# Band gaps for a set of crystals of space group P6_3/mmc

Here we collect calculated band gaps for 12 crystals of space group P6_3/mmc. The calculations used PBE and were run in ABINIT 10.8.3. All structures used here were first relaxed with PBEsol. No calculation was needed for the mean atomic mass, since it follows from the formula.

<table>
<tr><th>crystal</th><th>band gap (eV)</th><th>mean atomic mass (u)</th></tr>
<tr><td>TiO2</td><td>3.379</td><td>26.6</td></tr>
<tr><td>YAgO2</td><td>2.676</td><td>57.2</td></tr>
<tr><td>GaAgO2</td><td>0.751</td><td>52.4</td></tr>
<tr><td>Na3P</td><td>0.455</td><td>25.0</td></tr>
<tr><td>ScN</td><td>0.419</td><td>29.5</td></tr>
<tr><td>InAgO2</td><td>0.356</td><td>63.7</td></tr>
<tr><td>SiSn</td><td>0.288</td><td>73.4</td></tr>
<tr><td>NiPdSi</td><td>0.000</td><td>64.4</td></tr>
<tr><td>Ti2SnP</td><td>0.000</td><td>61.4</td></tr>
<tr><td>Li2AuP</td><td>0.000</td><td>60.5</td></tr>
<tr><td>NiPtSi</td><td>0.000</td><td>94.0</td></tr>
<tr><td>TaC</td><td>0.000</td><td>96.5</td></tr>
</table>

Of the crystals in the table, 4 contain oxygen. Their mean band gap is 1.790 eV, while the others average 0.145 eV. Crystals with a larger band gap mostly have a lower mean atomic mass, though this is a tendency and not a strict rule. SiSn and Ti2SnP go against this trend. SiSn has the larger band gap of the two (0.288 eV against 0.000 eV), yet its mean atomic mass (73.4 u) is higher than that of Ti2SnP (61.4 u).